### Crystals of three elements: calculated Young's modulus, Debye temperature and elastic constant C11

The table below lists the Young's modulus, Debye temperature and elastic constant C11 of 13 crystals of three elements, which I calculated with PET-MAD-S 1.6 in UPET 0.3.1.

\begin{tabular}{lrrrr}
\hline
crystal & structure & Young's modulus (GPa) & elastic Debye temperature (K) & C11 (GPa) \\
\hline
Rb2WCl6 & Fm-3m & 15 & 134.9 & 18 \\
K3SI & R3 & 16 & 159.6 & 20 \\
CsTlF2 & P4/mmm & 31 & 156.9 & 43 \\
BaCdF4 & R-3m & 36 & 203.2 & 85 \\
LiAlAg2 & Heusler & 96 & 314.1 & 100 \\
Ga2InAs3 & I-4m2 & 87 & 288.4 & 112 \\
In4Se3S3 & R32 & 59 & 230.9 & 113 \\
SrInN & P4\_2/mmc & 89 & 299.2 & 114 \\
GePb3Se4 & Pm-3m & 64 & 199.8 & 121 \\
TiAl2Cu & P4/mmm & 173 & 517.0 & 196 \\
Zr2RuB & P6\_3/mmc & 161 & 377.3 & 197 \\
V2SiC & R-3m & 265 & 664.6 & 290 \\
Hf2MoN3 & P-3m1 & 256 & 418.5 & 363 \\
\hline
\end{tabular}

In general, a higher Young's modulus goes with a higher Debye temperature in this set, with some exceptions. Not every crystal fits. Compared with K3SI, CsTlF2 has a higher Young's modulus (31 GPa versus 16 GPa) but a lower Debye temperature (156.9 K versus 159.6 K). V2SiC has the highest Young's modulus in the table, at 265 GPa, and Rb2WCl6 the lowest Young's modulus, at 15 GPa.